Results for point defects in crystals that contain tantalum: change in volume per atom and distance to the site's neighbours

For 14 point defects in crystals that contain tantalum we compute the change in volume per atom and distance to the site's neighbours with PBEsol in VASP 6.6.1. The table gives the values.

```
crystal    crystal structure                      defect  change in volume (%)  mean distance to neighbours (Å)
TaNbSb2                 Imm2                      10% Se                  −1.7                             2.65
TaMoC2                  Imm2                       25% W                  −1.2                             2.19
HfTaNbC3                Imm2                     6.67% N                  −0.3                             2.28
Ta2Mo3C5               P-6m2                     6.67% O                  −0.1                             2.23
Y2TaNbO8                  P2                     6.25% N                   0.5                             1.90
TaNbSi4                   P2  Hf-doped, cell of 36 atoms                   0.7                             2.72
TaNbV2O10                 P4   N-doped, cell of 28 atoms                   0.8                             1.87
Cs3TaO8                I-42m   N-doped, cell of 24 atoms                   0.9                             1.37
TaRe2                 I4/mmm  Hf-doped, cell of 27 atoms                   1.0                             2.77
TaWSi3Ge                Amm2  Sb-doped, cell of 36 atoms                   1.7                             2.76
Zr3Ta4C7                C2/m                     4.76% P                   2.1                             2.44
Zr2Ta3C5                C2/m                    11.1% Pb                   2.6                             2.38
Ti2TaAlC2           P6_3/mmc                      25% Mg                   2.9                             2.21
TaSiC2                  P3m1                    12.5% As                   6.2                             2.35
```

- Comparing the change in volume per atom with the distance to the site's neighbours, we see no consistent pattern.
- The largest value of the distance to the site's neighbours belongs to Hf-doped TaRe2 (2.77 Å) and the smallest to N-doped Cs3TaO8 (1.37 Å).
- The 3 crystals that contain oxygen have a mean distance to the site's neighbours of 1.71 Å, and the others have one of 2.45 Å.